Crystals of space group Imm2: density and mean nearest-neighbour distance

For 12 crystals of space group Imm2, the density and mean nearest-neighbour distance were calculated with PBEsol, using VASP 6.6.1, and the results are collected in the following table. Unlike the other quantities, the mean atomic mass is not calculated but derived from the chemical formula.

| crystal | density (g/cm³) | mean nearest-neighbour distance (Å) | mean atomic mass (u) |
|---|---|---|---|
| CaZrMn2Co2 | 6.94 | 2.5741 | 60 |
| FeCoPd | 9.96 | 2.5139 | 74 |
| GaB2Sb2As | 5.86 | 2.2057 | 68 |
| Ti5Mo2C3N4 | 6.42 | 2.1071 | 37 |
| BaCaGa4O8 | 5.01 | 1.9468 | 42 |
| Al5As4P | 3.45 | 2.4244 | 47 |
| ZrHfGa2P4F2 | 5.05 | 2.3289 | 57 |
| VNiAu | 12.80 | 2.5728 | 102 |
| Y3Hf | 6.60 | 3.2904 | 111 |
| Ta3WMoC5 | 13.74 | 2.1929 | 88 |
| In2Sb2Te4SeS | 6.55 | 2.9257 | 109 |
| NiPdRuSi6 | 5.55 | 2.3627 | 48 |

In general, the mean nearest-neighbour distance increases with the mean atomic mass, although the correspondence is not strict. One departure concerns Ta3WMoC5 and Al5As4P. With a mean atomic mass of 88 u, Ta3WMoC5 exceeds Al5As4P (47 u), while its mean nearest-neighbour distance, at 2.1929 Å, is smaller than that of Al5As4P, at 2.4244 Å. Within this set, the largest mean nearest-neighbour distance belongs to Y3Hf (3.2904 Å), while the smallest mean nearest-neighbour distance is found for BaCaGa4O8 (1.9468 Å).